**Calculated Fermi velocity and density of states near the Fermi level of crystals of two elements**

A table of 14 crystals of two elements is given below, with the Fermi velocity and density of states near the Fermi level of each. These quantities were computed with r2SCAN+SOC, and VASP 6.6.1 was used for the calculations.

| crystal | structure | mean Fermi velocity (×10⁵ m/s) | DOS within 0.2 eV of the Fermi level (states/eV per atom) |
|---|---|---|---|
| MgSc | CsCl type | 3.768 | 1.06 |
| MgHf | R-3m | 3.840 | 0.58 |
| Au3Pt | Cu3Au type | 6.864 | 0.46 |
| HfN | rock salt | 11.014 | 0.29 |
| Li3Pt | Fm-3m | 6.689 | 0.30 |
| ScAl3 | Cu3Au type | 7.856 | 0.30 |
| NbS | NiAs type | 5.419 | 0.66 |
| NbTe | NiAs type | 4.531 | 0.69 |
| MgSn | R-3m | 13.529 | 0.27 |
| YSe | rock salt | 8.527 | 0.49 |
| PtRh3 | Cu3Au type | 4.027 | 1.43 |
| ZrN | rock salt | 10.426 | 0.32 |
| GaRh | CsCl type | 4.900 | 0.39 |
| Pd3Pt | Cu3Au type | 2.584 | 1.73 |

It can be seen that density of states near the Fermi level and Fermi velocity mostly run in opposite directions: the crystals with a higher density of states near the Fermi level usually have a lower Fermi velocity. The trend does not hold everywhere. Compared with Li3Pt, YSe has a higher density of states near the Fermi level (0.49 states/eV per atom against 0.30 states/eV per atom), but its Fermi velocity is higher (8.527 ×10⁵ m/s against 6.689 ×10⁵ m/s). The Fermi velocity ranges from 2.584 ×10⁵ m/s for Pd3Pt to 13.529 ×10⁵ m/s for MgSn.